Below are the maximum atomic spin moment, maximum gap near the Fermi level and distance to the site's neighbours of 11 gallium-doped crystals that contain oxygen. They were calculated, not measured. The method was PBE, and the program was VASP 6.6.1.

| crystal | crystal structure | defect | max. spin moment of an atom (μB) | max. gap near the Fermi level (eV) | mean distance to neighbours (Å) |
|---|---|---|---|---|---|
| Li2VAlO4 | P2/m | Ga-doped, cell of 32 atoms | 1.8 | 1.92 | 2.02 |
| GeO2 | C2 | Ga-doped, cell of 24 atoms | 0.2 | 3.33 | 1.84 |
| NiWO4 | P2/c | Ga-doped, cell of 24 atoms | 1.4 | 0.62 | 2.02 |
| Ba2SnO4 | I4/mmm | Ga-doped, cell of 35 atoms | 0.1 | 2.48 | 2.06 |
| SiGeO4 | P2_1 | Ga-doped, cell of 24 atoms | 0.2 | 3.71 | 1.84 |
| Si2SnO6 | C2 | Ga-doped, cell of 36 atoms | 0.1 | 3.19 | 1.85 |
| CaLa2RuO6 | R-3 | Ga-doped, cell of 40 atoms | 1.6 | 1.78 | 2.04 |
| Zr2SiSnO8 | I-4m2 | Ga-doped, cell of 48 atoms | 0.1 | 3.27 | 1.85 |
| MgSn2O3 | P2_1/m | Ga-doped, cell of 24 atoms | 0.3 | 0.23 | 2.07 |
| NaYC2O6 | C2 | Ga-doped, cell of 30 atoms | 0.5 | 3.96 | 1.81 |
| SiO2 | P4_12_12 | Ga-doped, cell of 24 atoms | 0.1 | 5.09 | 1.83 |

Ga-doped SiO2 has the largest maximum gap near the Fermi level of the table, 5.09 eV. Ga-doped MgSn2O3 has the smallest, 0.23 eV. Where the maximum gap near the Fermi level is larger, the distance to the site's neighbours is mostly smaller.

Compare Ga-doped Ba2SnO4 with Ga-doped NiWO4. Ga-doped Ba2SnO4 has the larger maximum gap near the Fermi level of the two, 2.48 eV against 0.62 eV. Its distance to the site's neighbours is still larger, 2.06 Å against 2.02 Å. This pair is an exception. Split the table into the 4 crystals that contain silicon and the others. The mean maximum gap near the Fermi level is 3.81 eV in the first group. It is 2.05 eV in the second.